Here we compare 8 crystals of space group P-43m that contain selenium by their elastic constant C12, elastic constant C11 and lattice parameter a. The values are not measured but calculated, with SevenNet-0 in SevenNet 0.13.0.

```
crystal	C12 (GPa)	C11 (GPa)	a (Å)
Be4Se3O	50	123.0	4.8511
Zn4Se3S	52	80.1	5.6678
Zn3CdSe4	47	68.3	5.8580
Mg4Se3S	41	62.1	5.9250
ZnCd3Se4	41	57.2	6.0943
Hg4Se3S	39	50.9	6.2060
Na3LuCdSe4	25	43.2	6.4260
BaNa3LuSe4	16	40.3	6.7807
```

No crystal in the table exceeds Zn4Se3S in elastic constant C12, which reaches 52 GPa there, and none falls below BaNa3LuSe4, at 16 GPa. As a rule, though not always, the crystals whose elastic constant C12 is higher are those whose lattice parameter a is smaller. The tendency has exceptions. One is Zn4Se3S, which has a higher elastic constant C12 than Be4Se3O (52 GPa against 50 GPa) but a lattice parameter a of 5.6678 Å, larger than the 4.8511 Å of Be4Se3O. Among the crystals listed, 3 contain zinc. Their elastic constant C12 averages 47 GPa, compared with 34 GPa for the others.